Computed density of states near the Fermi level and substitution energy for zinc-doped crystals

The table below has 8 zinc-doped crystals in it. The columns are density of states near the Fermi level and substitution energy. None of it is measured. It all comes from PBE runs in the unnamed code.

| crystal | crystal structure | defect | DOS within 0.4 eV of the Fermi level (states/eV per atom) | substitution energy (eV) |
|---|---|---|---|---|
| Li2AuP | P6_3/mmc | Zn-doped, cell of 32 atoms | 0.1 | 1.847 |
| TiNiSi2 | Pmmm | Zn-doped, cell of 32 atoms | 0.5 | 0.007 |
| LuInAu2 | Heusler | Zn-doped, cell of 32 atoms | 0.4 | 0.739 |
| AlGaW2B2 | Amm2 | Zn-doped, cell of 30 atoms | 0.2 | 0.445 |
| Y3Ti3Al2C2 | P4mm | Zn-doped, cell of 30 atoms | 0.7 | 0.514 |
| MgAlAu2 | P6_3/mmc | Zn-doped, cell of 32 atoms | 0.2 | 0.322 |
| CoNi4Si10 | Immm | Zn-doped, cell of 30 atoms | 0.3 | 3.053 |
| Al5Mo | R-3c | Zn-doped, cell of 36 atoms | 0.2 | 0.180 |

Compare the density of states near the Fermi level with the substitution energy. There's no clear pattern in this table. Which crystal has the highest density of states near the Fermi level? That's Zn-doped Y3Ti3Al2C2, at 0.7 states/eV per atom. The lowest belongs to Zn-doped Li2AuP, at 0.1 states/eV per atom. All defects here carry no charge. The energies assume atoms are exchanged with the pure elements.